The table lists the density and formation energy of 14 crystals of three elements, calculated with PET-OMAD-S in UPET.

\begin{tabular}{lrrr}
\hline
crystal & structure & density (g/cm³) & formation energy (eV/atom) \\
\hline
ZrWMo & Imma & 11.424 & -0.1326 \\
La3YAl8 & P-4m2 & 4.731 & -0.4621 \\
B2SbP & R3m & 4.969 & 0.1010 \\
Ge2SnSe3 & Cm & 5.887 & -0.3035 \\
Ti2SiGe & P2/m & 5.512 & -0.5788 \\
RbKS3 & Cmc2\_1 & 2.664 & -0.8411 \\
TiTaW & Imma & 13.725 & 0.0037 \\
CdPbSe2 & Cm & 7.868 & -0.4960 \\
InCuAu & half-Heusler & 10.576 & 0.0396 \\
Cd4SeS3 & P3m1 & 5.075 & -0.6115 \\
TlSbTe2 & R-3m & 7.492 & -0.2003 \\
Y4P3S & Pm-3m & 4.623 & -1.8574 \\
In4As3N & Pm-3m & 7.075 & 0.2756 \\
Na4HCl3 & Pm-3m & 1.980 & -1.3899 \\
\hline
\end{tabular}

The highest density in the table belongs to TiTaW (13.725 g/cm³), the lowest to Na4HCl3 (1.980 g/cm³). Sorting by formation energy roughly sorts by density too: a higher formation energy mostly goes with a higher density. B2SbP goes against this tendency. Its formation energy is higher than that of CdPbSe2 (0.1010 eV/atom against -0.4960 eV/atom), yet its density is lower (4.969 g/cm³ against 7.868 g/cm³). Crystals that contain sulfur (3 of them) average 4.121 g/cm³ in density, compared with 7.385 g/cm³ for the remaining entries.